# Mean nearest-neighbour distance and density in a set of crystals of three elements

This brief collects calculated values of mean nearest-neighbour distance and density for 7 crystals of three elements. All calculations were done with PBEsol+D3 in SIESTA 5.4.2.

| crystal | structure | mean nearest-neighbour distance (Å) | density (g/cm³) |
|---|---|---|---|
| Si4SnC5 | I-4m2 | 1.9277 | 4.2 |
| NaMgF3 | Pnma | 2.0523 | 3.0 |
| MgSnO2 | P4mm | 2.0673 | 4.4 |
| Sn2IF3 | Cmcm | 2.4234 | 5.4 |
| Ga3SbP2 | I-4m2 | 2.4251 | 4.8 |
| AlInAs2 | P-4m2 | 2.5105 | 4.8 |
| In8Sb7As | Fmm2 | 2.7630 | 5.7 |

On the whole, the density and the mean nearest-neighbour distance rise together: a higher density mostly goes with a larger mean nearest-neighbour distance. One exception is Sn2IF3. Its density of 5.4 g/cm³ is higher than the 4.8 g/cm³ of AlInAs2, but its mean nearest-neighbour distance, 2.4234 Å, is smaller than that of AlInAs2, 2.5105 Å. At 2.7630 Å, the mean nearest-neighbour distance of In8Sb7As is the largest in the set. At the other end is Si4SnC5, with 1.9277 Å.